We calculate the electron affinity and ionisation energy of 17 films with (110) faces that contain sulfur with r2SCAN in VASP 6.6.1, and the following table reports the results.

| crystal | crystal structure | film | electron affinity (eV) | ionisation energy (eV) |
|---|---|---|---|---|
| Zn3SO2(110) | Cmc2_1 | 10.2 Å | 4.41 | 6.604 |
| TiSnS4(110) | Imma | 10.0 Å | 5.35 | 6.497 |
| ZrSnS4(110) | Imma | 7.7 Å | 5.25 | 6.426 |
| HfSnS4(110) | Imma | 7.7 Å | 5.22 | 6.422 |
| Zn2CdS3(110) | Cmc2_1 | 11.7 Å | 3.67 | 6.283 |
| Cd3SeS2(110) | Cmc2_1 | 6.3 Å | 3.91 | 6.256 |
| ZrSeS(110) | Imma | 5.3 Å | 4.59 | 6.026 |
| CdHgS2(110) | Pmn2_1 | 14.6 Å | 4.73 | 5.957 |
| Ga2SeS(110) | Pmn2_1 | 10.4 Å | 4.06 | 5.813 |
| HgS(110) | zinc blende | 4.2 Å | 4.28 | 5.747 |
| Mg2SeS(110) | P4/mmm | 8.0 Å | 2.79 | 5.739 |
| NaHS(110) | P2_1/m | 8.7 Å | 1.35 | 5.271 |
| Ba2MgSO6(110) | Fm-3m | 8.2 Å | 3.53 | 5.167 |
| SrS(110) | rock salt | 4.2 Å | 1.59 | 4.785 |
| Sr2SeS(110) | P4/mmm | 9.3 Å | 1.84 | 4.725 |
| ReMoTe2S2(110) | Imm2 | 10.0 Å | 4.43 | 4.649 |
| Ba2S3(110) | I4_1md | 6.2 Å | 2.10 | 4.144 |

The ionisation energy spans a range from 4.144 eV for Ba2S3(110) to 6.604 eV for Zn3SO2(110). The table shows a general tendency for the ionisation energy to rise as the electron affinity rises. Compare ReMoTe2S2(110) with Zn2CdS3(110). The electron affinity of ReMoTe2S2(110) is larger (4.43 eV against 3.67 eV), while its ionisation energy is lower (4.649 eV against 6.283 eV).